The table below lists the density of states near the Fermi level and net spin moment per atom of 8 crystals that contain silicon. All values were calculated with PBEsol in VASP.

```
crystal,structure,DOS within 0.2 eV of the Fermi level (states/eV per atom),net moment per atom (μB)
LaMnSi2,Cmcm,0.44,0.5
Hf3Co3SiGe2,P-6,0.67,0.0
Ti3Co3SiGe2,P-6,0.78,0.0
Co3NiSiGe,P3m1,0.80,0.2
Fe2SiGe,Pmn2_1,0.83,0.6
Fe3PtSiS2,R-3m,0.85,0.8
Sc2MnFeSi2,P-4m2,0.92,0.5
Co2ReSi,Heusler,1.72,0.7
```

- On the whole, the density of states near the Fermi level tends to be higher where the net spin moment per atom is larger.
- LaMnSi2 departs from this tendency: its net spin moment per atom is larger than that of Ti3Co3SiGe2 (0.5 μB against 0.0 μB), yet its density of states near the Fermi level is lower (0.44 states/eV per atom against 0.78 states/eV per atom).
- Of the crystals in the table, Co2ReSi has the highest density of states near the Fermi level, at 1.72 states/eV per atom, and LaMnSi2 has the lowest density of states near the Fermi level, at 0.44 states/eV per atom.